### Table of formation energy, volume per atom and density for crystals that contain tin

This table holds calculated values, not measured ones: the formation energy, volume per atom and density of 13 crystals that contain tin, obtained with r2SCAN in VASP. The column for mean atomic mass needs no calculation. It follows from the formula of each crystal.

\begin{tabular}{lrrrr}
\hline
crystal & formation energy (eV/atom) & volume per atom (Å³) & mean atomic mass (u) & density (g/cm³) \\
\hline
La5Sn3 (P6\_3/mcm) & -0.8342 & 34.71 & 131.33 & 6.283 \\
CdSn2Te3 (P-3m1) & -0.3055 & 30.93 & 122.10 & 6.555 \\
GeSnTeS3 (P1) & -0.3253 & 29.78 & 69.19 & 3.857 \\
Ge3Sn2Te4Se (R3m) & -0.1450 & 28.98 & 104.47 & 5.987 \\
Sn4Se5S3 (Cm) & -0.4421 & 25.90 & 80.49 & 5.161 \\
CuSn4 (Ccce) & 0.1285 & 24.03 & 107.68 & 7.442 \\
V4GeSn3 (Cm) & 0.3204 & 19.88 & 79.07 & 6.605 \\
CuPd3Sn2 (Immm) & -0.3511 & 17.06 & 103.37 & 10.059 \\
Si5Sn3C4 (Pm) & 0.6104 & 16.09 & 45.38 & 4.683 \\
BaCaSn2O6 (Amm2) & -2.4357 & 13.64 & 51.08 & 6.216 \\
Ru3SnC (Pm-3m) & 0.0287 & 13.50 & 86.79 & 10.672 \\
BaHfSn2O7 (Imma) & -2.5665 & 13.35 & 60.48 & 7.523 \\
Si2GeSnO8 (P-1) & -2.3195 & 9.17 & 31.29 & 5.669 \\
\hline
\end{tabular}

Crystals with a higher mean atomic mass mostly have a larger volume per atom as well. CuPd3Sn2 and GeSnTeS3 go against this: with 103.37 u against 69.19 u, CuPd3Sn2 has the higher mean atomic mass, while its volume per atom (17.06 Å³) is smaller than that of GeSnTeS3 (29.78 Å³).